Using UPET with PET-MAD-S 1.6, I calculated the Young's modulus, elastic constant C11 and elastic constant C13 of 14 crystals that contain antimony, as listed below.

```
crystal            Young's modulus (GPa)  C11 (GPa)  C13 (GPa)
LaPtSb (P-6m2)                      74.4      149.6       42.4
AlIn2SbP2 (P-3m1)                   68.0      117.5       51.1
InBSbAs (P3m1)                      98.7      116.8       31.7
Al3BSb4 (P-4m2)                     88.4      106.8       43.0
BaRh2Sb2 (I4/mmm)                   55.2       97.5       46.3
GaAlSb2 (R3m)                       68.8       91.2       26.5
AlGaIn2Sb4 (P3m1)                   61.3       80.5       23.6
AlIn2Sb3 (I-4m2)                    58.1       80.5       35.6
In5Sb3As2 (R3m)                     55.6       80.0       29.1
Y2MgSb2 (P4/mbm)                    87.8       79.3       39.0
AlIn4Sb5 (R3m)                      57.5       79.0       25.3
CdSnBiSb (R3m)                      34.8       66.2       20.1
NaMgSb (P4/nmm)                     54.3       65.7       15.5
K2Ge2SbP (P3m1)                     47.1       64.6       19.5
```

There was a general tendency for a higher elastic constant C11 to go with a higher Young's modulus. This did not hold for BaRh2Sb2 compared with Y2MgSb2. With a higher elastic constant C11 of 97.5 GPa against 79.3 GPa, BaRh2Sb2 still had a lower Young's modulus, 55.2 GPa against 87.8 GPa. The lowest Young's modulus belonged to CdSnBiSb (34.8 GPa) and the highest Young's modulus to InBSbAs (98.7 GPa).